# Table of static permittivity and volume per atom for crystals that contain arsenic

What follows are calculated static permittivity and volume per atom for 11 crystals that contain arsenic. I did the calculations in the unnamed code at the r2SCAN level.

| crystal | structure | static relative permittivity | volume per atom (Å³) |
|---|---|---|---|
| Al4GaAsP4 | R3m | 10.0 | 20.95 |
| Ca4As2O | I4/mmm | 23.3 | 22.60 |
| Ga2AsP | P-4m2 | 12.4 | 21.46 |
| Mg2GeSnAs3P | P1 | 11.8 | 25.45 |
| MgSnAsP | I2_12_12_1 | 11.4 | 26.28 |
| Li4Zn4As3P | P-43m | 15.5 | 16.72 |
| Al3GaAsP3 | Cm | 10.2 | 21.04 |
| B4AsP3 | Cm | 8.9 | 12.15 |
| Al4AsP3 | Amm2 | 9.7 | 21.11 |
| NbAsO4 | P-1 | 19.0 | 13.80 |
| NaMgAs | P4/nmm | 15.9 | 22.88 |

I can't find any clear relation between volume per atom and static permittivity in this table. I find almost equal volumes per atom for Ca4As2O and NaMgAs, 22.60 Å³ and 22.88 Å³, yet the static permittivity is 23.3 for one and 15.9 for the other. The static permittivity ranges from 8.9 for B4AsP3 up to 23.3 for Ca4As2O.